**Table of density of states near the Fermi level and maximum atomic spin moment: crystals that contain iron**

VASP calculations with r2SCAN gave the density of states near the Fermi level and maximum atomic spin moment of the 12 crystals that contain iron set out in the table. The crystal structures had been relaxed beforehand with PBEsol.

```
crystal	structure	DOS within 0.2 eV of the Fermi level (states/eV per atom)	max. spin moment of an atom (μB)
AlFe	CsCl type	1.025	0.8
FeB	I4_1/amd	0.562	1.7
InFePb	Ima2	0.488	2.7
FeCo6Sb	P4/mmm	0.767	2.8
Fe4CoPd	Pm	0.604	2.9
Fe2NiPd	P3m1	0.840	3.0
FeRu2Si	Heusler	0.445	3.2
Mn3Cd2Fe3	P-6m2	0.678	3.2
FeCo2Pd3	Pmm2	0.806	3.3
Li2FeCuO4	I-4m2	0.248	3.5
MnFeSn	P6_3/mmc	1.078	3.5
BiFeO3	R3c	0.299	4.0
```

No obvious pattern links the maximum atomic spin moment of these crystals to their density of states near the Fermi level. For maximum atomic spin moment, the extremes are BiFeO3 at 4.0 μB and AlFe at 0.8 μB, the former being the largest and the latter the smallest in the set.